The table below lists the degree of spin polarisation near the Fermi level and maximum atomic spin moment of 11 crystals that contain cobalt, all calculated with WC in GPAW 26.7.0. The geometries were taken from an earlier relaxation with PBEsol.

| crystal | degree of spin polarisation (%) | max. spin moment of an atom (μB) |
|---|---|---|
| Fe6CoNi2Pt (P4mm) | 39 | 2.71 |
| Fe5Co3 (Im-3m) | 31 | 2.64 |
| NaCoF3 (Cmcm) | 100 | 2.61 |
| Fe3Co (P4/mmm) | 15 | 2.53 |
| Fe2Co5Pt3 (P3m1) | 54 | 2.51 |
| FeCo2 (P-6m2) | 20 | 1.59 |
| CoRh (C2/m) | 2 | 1.45 |
| Co5AuSn2 (Amm2) | 58 | 1.38 |
| AlCoCu (Fmmm) | 52 | 1.20 |
| FeCoB2 (Pmc2_1) | 62 | 0.98 |
| Co3NiPtRu5 (P4mm) | 4 | 0.80 |

No clear trend links the degree of spin polarisation near the Fermi level to the maximum atomic spin moment in the data shown here. NaCoF3 shows the highest degree of spin polarisation near the Fermi level in this set, 100 %, and CoRh the lowest, 2 %.